# Comparison of outward shift of the neighbours and maximum shift of a host atom across indium vacancies

The table below lists the outward shift of the neighbours and maximum shift of a host atom of 12 indium vacancies, all calculated with SevenNet-l3i5 in SevenNet.

```
crystal,crystal structure,defect,mean outward shift of neighbours (Å),max. shift of a host atom (Å)
LiInO,P4/mmm,"In vacancy, cell of 23 atoms",0.237,0.67
YSc2InN4,C2/m,"In vacancy, cell of 31 atoms",0.161,0.18
Al2GaInO6,R3,"In vacancy, cell of 39 atoms",0.077,0.21
Ac3In,P6_3/mmc,"In vacancy, cell of 23 atoms",0.059,0.13
Ga2InN3,P3m1,"In vacancy (site 2 of 2), cell of 35 atoms",0.054,0.27
GaInTe2,P2/m,"In vacancy (site 2 of 2), cell of 23 atoms",0.047,0.66
LiIn,CsCl type,"In vacancy, cell of 31 atoms",-0.072,0.07
InAlSb2,Cm,"In vacancy (site 2 of 3), cell of 35 atoms",-0.336,0.43
Ga2In2SbAs3,R3m,"In vacancy (site 1 of 2), cell of 31 atoms",-0.344,0.37
GaInSb2,P-4m2,"In vacancy, cell of 31 atoms",-0.357,0.37
In3Sb2As,I-4m2,"In vacancy (next to 4 Sb), cell of 29 atoms",-0.369,0.38
Ga2InBi3,P3m1,"In vacancy, cell of 23 atoms",-0.396,0.41
```

The maximum shift of a host atom ranges from 0.07 Å for the In vacancy in LiIn up to 0.67 Å for the In vacancy in LiInO. Set against each other, the outward shift of the neighbours and the maximum shift of a host atom of these crystals show no clear connection.